### Calculated values: Fermi velocity and density of states near the Fermi level of crystals that contain tin

For 17 crystals that contain tin, the Fermi velocity and density of states near the Fermi level given below were calculated with r2SCAN using VASP. All structures had been relaxed with PBEsol prior to the calculations reported here. The mean atomic mass is determined by the formula and is independent of the calculations.

```
crystal      structure  mean Fermi velocity (×10⁵ m/s)  mean atomic mass (u)  DOS within 0.2 eV of the Fermi level (states/eV per atom)
ErHgSn    half-Heusler                             1.3                   162                                                        2.8
ErAgSn    half-Heusler                             0.5                   131                                                        2.6
ErAuSn    half-Heusler                             0.4                   161                                                        2.5
ErCuSn    half-Heusler                             0.4                   117                                                        2.4
CoCuSn2          P-3m1                             6.0                    90                                                        0.6
TiSnSe            P3m1                             4.5                    82                                                        0.6
Co2AuSn          P-6m2                             3.9                   108                                                        0.6
GeSnPbC           P3m1                             6.9                   103                                                        0.5
HfWSnC             R3m                             5.0                   123                                                        0.5
MgNi2Sn        Heusler                             6.8                    65                                                        0.5
LuZnSn    half-Heusler                             7.1                   120                                                        0.4
AuSn2Bi          P-3m1                            10.1                   161                                                        0.4
CuAuPdSn          P3m1                             7.9                   121                                                        0.4
Al3Sn           I4/mmm                            13.9                    50                                                        0.4
InPtSn    half-Heusler                            11.0                   143                                                        0.3
AuSn         NiAs type                            11.8                   158                                                        0.3
HgSnTeSe          Pmm2                             7.5                   131                                                        0.2
```

A higher density of states near the Fermi level tends to go with a lower Fermi velocity, although not in every case. One departure from the trend concerns Al3Sn and HgSnTeSe. The density of states near the Fermi level is 0.4 states/eV per atom for Al3Sn and 0.2 states/eV per atom for HgSnTeSe, while the Fermi velocity is 13.9 ×10⁵ m/s and 7.5 ×10⁵ m/s respectively, so the Fermi velocity of Al3Sn is higher. Replacing one element by the heavier members of its group does not change the Fermi velocity in a single direction: ErCuSn 0.4 ×10⁵ m/s, ErAgSn 0.5 ×10⁵ m/s, ErAuSn 0.4 ×10⁵ m/s.